Crystals that contain lead: band gap on the k-point mesh, formation energy, volume per atom and maximum atomic spin moment

The table lists band gap on the k-point mesh, formation energy, volume per atom and maximum atomic spin moment for 7 crystals that contain lead, calculated with PBE+U in VASP. A gap below 0.1 eV counts as zero. Calculations like these leave open whether every crystal can be made, and a few of them exist only on paper.

```
crystal       structure  gap on the k-point mesh (eV)  formation energy (eV/atom)  volume per atom (Å³)  max. spin moment of an atom (μB)
Co2PbSb3O8         Ama2                           0.7                       -1.56                  16.1                               3.0
CaMn2PbO6          Amm2                           0.0                       -2.02                  12.1                               3.1
V4PbO8             C2/m                           0.9                       -2.30                  14.6                               1.9
Rb2Ni3PbF12        R-3m                           1.2                       -2.49                  16.8                               1.8
TaFePb2O6         Fm-3m                           2.5                       -2.20                  13.1                               4.3
Ba5CoPb3O12          Cm                           0.5                       -2.21                  17.8                               2.5
Mn2Si4Pb3O14       P321                           0.6                       -2.43                  13.1                               3.8
```

Of all entries, TaFePb2O6 has the largest maximum atomic spin moment (4.3 μB) and Rb2Ni3PbF12 the smallest maximum atomic spin moment (1.8 μB). There is a tendency for the volume per atom to be smaller in crystals whose maximum atomic spin moment is larger. The tendency does not hold for TaFePb2O6 and CaMn2PbO6. The maximum atomic spin moment of TaFePb2O6 is larger, at 4.3 μB against 3.1 μB, but its volume per atom is larger: 13.1 Å³ against 12.1 Å³.